## Computed maximum atomic spin moment, distance to the site's neighbours and change in volume per atom of selected point defects in crystals that contain nitrogen

9 point defects in crystals that contain nitrogen are listed below with their maximum atomic spin moment, distance to the site's neighbours and change in volume per atom. All values were calculated with r2SCAN in the unnamed plane-wave code.

| crystal | crystal structure | defect | max. spin moment of an atom (μB) | mean distance to neighbours (Å) | change in volume (%) |
|---|---|---|---|---|---|
| BN | wurtzite | Cu-doped, cell of 48 atoms | 0.701 | 1.82 | 3.131 |
| Ge3N4 | P31c | C-doped, cell of 28 atoms | 0.469 | 1.90 | 1.109 |
| AlN | zinc blende | 12.5% Co | 2.719 | 1.94 | 0.853 |
| GaN | wurtzite | Cu-doped, cell of 36 atoms | 0.727 | 1.98 | 0.062 |
| AlGaPN | Pmn2_1 | 25% Mn | 3.411 | 1.98 | -1.111 |
| Al4GaInN6 | Cm | C-doped, cell of 48 atoms | 0.380 | 2.00 | 0.745 |
| ScGa2N3 | P6_3mc | C-doped, cell of 48 atoms | 0.449 | 2.06 | 0.478 |
| MgSiN2 | Pna2_1 | Ge-doped, cell of 32 atoms | 0.232 | 2.22 | 6.122 |
| BaHfN2 | P4/nmm | Si-doped, cell of 32 atoms | 0.334 | 2.54 | 4.306 |

Range of the maximum atomic spin moment: from 0.232 μB for Ge-doped MgSiN2 to 3.411 μB for AlGaPN with 25% Mn. A larger distance to the site's neighbours mostly goes with a smaller maximum atomic spin moment in this table. AlGaPN with 25% Mn has a larger distance to the site's neighbours than Cu-doped BN (1.98 Å against 1.82 Å). Its maximum atomic spin moment is nevertheless larger: 3.411 μB against 0.701 μB. Likewise, Cu-doped GaN has a larger distance to the site's neighbours than C-doped Ge3N4 (1.98 Å, 1.90 Å), and still its maximum atomic spin moment of 0.727 μB is larger than the 0.469 μB found for C-doped Ge3N4. AlGaPN with 25% Mn and C-doped Al4GaInN6 have nearly the same distance to the site's neighbours (1.98 Å and 2.00 Å) but clearly different maximum atomic spin moment (3.411 μB and 0.380 μB). The 3 crystals that contain aluminium have a mean maximum atomic spin moment of 2.170 μB, the others one of 0.485 μB.